The values below were calculated, not measured. They cover mean nearest-neighbour distance and surface energy for 7 films with (0001) faces that contain silver and were obtained with EAM in LAMMPS.

```
crystal       crystal structure    film  mean nearest-neighbour distance (Å)  surface energy (J/m²)
Ag(0001)                    hcp  12.1 Å                                2.872                  0.908
Ag2Au(0001)           CdI2 type  14.5 Å                                2.853                  0.783
Ag3Au2(0001)               R-3m  11.8 Å                                2.851                  0.784
AlAg(0001)                 R-3m   9.0 Å                                2.849                  0.815
AgAu2(0001)           CdI2 type  14.1 Å                                2.841                  1.121
Ag3Au(0001)            P6_3/mmc   7.2 Å                                2.830                  0.938
Ag2Au7(0001)              P-31m  14.2 Å                                2.818                  1.038
```

At the top of the range in mean nearest-neighbour distance stood Ag(0001) with 2.872 Å, and at the bottom Ag2Au7(0001) with 2.818 Å. Where the surface energy was higher, the mean nearest-neighbour distance was mostly smaller. Ag(0001) and Ag3Au2(0001) did not fit the tendency. Ag(0001) had the higher surface energy, 0.908 J/m² against 0.784 J/m², and still the larger mean nearest-neighbour distance, 2.872 Å against 2.851 Å.